# Formation energy, volume per atom and density of crystals that contain germanium

Values of formation energy, volume per atom and density for 11 crystals that contain germanium. They were calculated in MACE with MACE-MPA-0. Mean atomic mass comes from the formula alone, not from the calculations.

```
crystal      structure  mean atomic mass (u)  formation energy (eV/atom)  volume per atom (Å³)  density (g/cm³)
GeSnSb4Te8        C2/m                 121.4                     −0.0606                  31.2             6.45
Ba2Ge3            Imm2                  98.5                     −0.4722                  32.7             5.01
GeSn              C2/m                  95.7                      0.1345                  23.7             6.70
ScCo6Ge6        P6/mmm                  64.2                     −0.3655                  13.3             8.01
GeSeS       I2_12_12_1                  61.2                     −0.2905                  26.9             3.78
Si5GeSn2            Cm                  56.3                      0.1161                  24.1             3.88
ZrHf2GeO8          R3m                  54.1                     −2.9846                  10.6             8.44
ZrSi4Ge4C         Imm2                  50.6                      0.1006                  20.1             4.17
ZnGeO3            C2/c                  37.2                     −1.7112                  12.5             4.96
ZrSiGeSnO8         P-1                  36.6                     −2.3761                  10.8             5.64
TiGeO4            Pnc2                  30.7                     −2.4432                  10.0             5.09
```

GeSn has the highest formation energy in the table, 0.1345 eV/atom. ZrHf2GeO8 has the lowest formation energy, −2.9846 eV/atom. There is a tendency here. Crystals with a higher formation energy usually have a larger volume per atom. GeSn goes against this: its formation energy is higher than that of Ba2Ge3 (0.1345 eV/atom against −0.4722 eV/atom), yet its volume per atom is smaller (23.7 Å³ against 32.7 Å³). Split the table by whether the crystals contain oxygen. The 4 that do have a mean formation energy of −2.3788 eV/atom. The others average −0.1197 eV/atom.